Overview of films that contain phosphorus with calculated electron affinity, minimum direct gap, surface energy and ionisation energy

We calculate the electron affinity, minimum direct gap, surface energy and ionisation energy of 11 films that contain phosphorus with PBEsol, using VASP 6.6.1, and collect the values in the table below.

```
crystal             crystal structure    film  electron affinity (eV)  minimum direct gap (eV)  surface energy (J/m²)  ionisation energy (eV)
La5As4P(100)                     Immm   4.3 Å                    2.59                      1.0                  1.028                   3.517
Ga2PN(11-20)                     P3m1   3.5 Å                    3.25                      2.2                  0.379                   5.500
AlGaInP3(010)                    Imm2   4.0 Å                    3.87                      1.6                  0.681                   5.520
MgSiP2(010)                    Pna2_1  12.1 Å                    3.99                      1.7                  0.748                   5.629
In3As2P(100)                     Imm2   8.5 Å                    4.04                      1.0                  0.574                   5.022
GaInP2(11-20)                     R3m   7.9 Å                    4.11                      1.0                  0.721                   5.063
Al3GaIn2As3P3(010)                 Cm  12.1 Å                    4.20                      1.4                  0.766                   5.257
Al3Ga2Sb4P(11-20)                 R3m   8.5 Å                    4.20                      1.1                  0.564                   4.860
Al3As2P(010)                       Cc  11.9 Å                    4.50                      1.4                  0.896                   5.440
Al6SbAs3P2(010)                    Cm  18.1 Å                    4.52                      1.1                  0.902                   5.129
Al5As4P(100)                    I-4m2   6.0 Å                    5.18                      0.5                  0.896                   5.400
```

Crystals with a higher ionisation energy mostly have a larger minimum direct gap as well. Al5As4P(100) departs from this tendency: its ionisation energy is higher than that of Al3Ga2Sb4P(11-20) (5.400 eV against 4.860 eV), yet its minimum direct gap is smaller (0.5 eV against 1.1 eV). The highest ionisation energy belongs to MgSiP2(010) (5.629 eV), the lowest to La5As4P(100) (3.517 eV).